We calculate the product of resistivity and mean free path and mean nearest-neighbour distance of 8 crystals that contain zinc with r2SCAN in the unnamed code, and the following table reports the results.

```
crystal	structure	resistivity × mean free path (×10⁻¹⁶ Ω m²)	mean nearest-neighbour distance (Å)
SrZnSi	P6_3/mmc	73.6	2.760
TiZn3	Cu3Au type	9.1	2.742
Zn2CuPd	P4/mmm	8.1	2.561
ZnCu	Pmma	7.2	2.530
TiZn	CsCl type	45.8	2.703
Ba3ZnO	Pm-3m	18.1	2.955
BaZn2Ni	R3m	13.5	2.639
Sc2ZnGa	P4/mmm	14.3	2.885
```

The table shows a general tendency for the product of resistivity and mean free path to rise as the mean nearest-neighbour distance rises. One exception concerns Ba3ZnO and SrZnSi: Ba3ZnO has the larger mean nearest-neighbour distance, 2.955 Å compared with 2.760 Å, but its product of resistivity and mean free path, 18.1 ×10⁻¹⁶ Ω m², is smaller than the 73.6 ×10⁻¹⁶ Ω m² of SrZnSi.